**A table of volume per atom and density for crystals of two elements**

We begin with a table of 7 crystals of two elements and their volume per atom and density. The values come from calculations with PBEsol, carried out in Quantum ESPRESSO 7.5. We should keep in mind that the mean atomic mass is taken from the formula. It is not a calculated result.

\begin{tabular}{lrrr}
\hline
crystal & volume per atom (Å³) & mean atomic mass (u) & density (g/cm³) \\
\hline
YPt5 (P6/mmm) & 17.67 & 177 & 16.67 \\
HfCd2 (P6\_3/mmc) & 20.15 & 134 & 11.08 \\
TiTa (P3m1) & 17.42 & 114 & 10.91 \\
PtSi (zinc blende) & 19.32 & 112 & 9.59 \\
Ge5Pb (P2\_1) & 22.63 & 95 & 6.97 \\
Mg2Nb (Fddd) & 21.22 & 47 & 3.69 \\
Rb2O (rutile) & 29.63 & 62 & 3.49 \\
\hline
\end{tabular}

There is a tendency in the table for the density to be lower where the volume per atom is larger. YPt5 and TiTa are one example that goes against this tendency. YPt5 has the larger volume per atom (17.67 Å³ against 17.42 Å³), but its density is higher: 16.67 g/cm³ against 10.91 g/cm³. YPt5 has more volume per atom than TiTa, yet it is denser. This follows from its heavier atoms, with a mean atomic mass of 177 u against 114 u, since density is that mass divided by the volume per atom. The volume per atom ranges from 17.42 Å³ for TiTa to 29.63 Å³ for Rb2O. A similar volume per atom does not mean a similar density. YPt5 (17.67 Å³) and TiTa (17.42 Å³) show this, with densities of 16.67 g/cm³ and 10.91 g/cm³.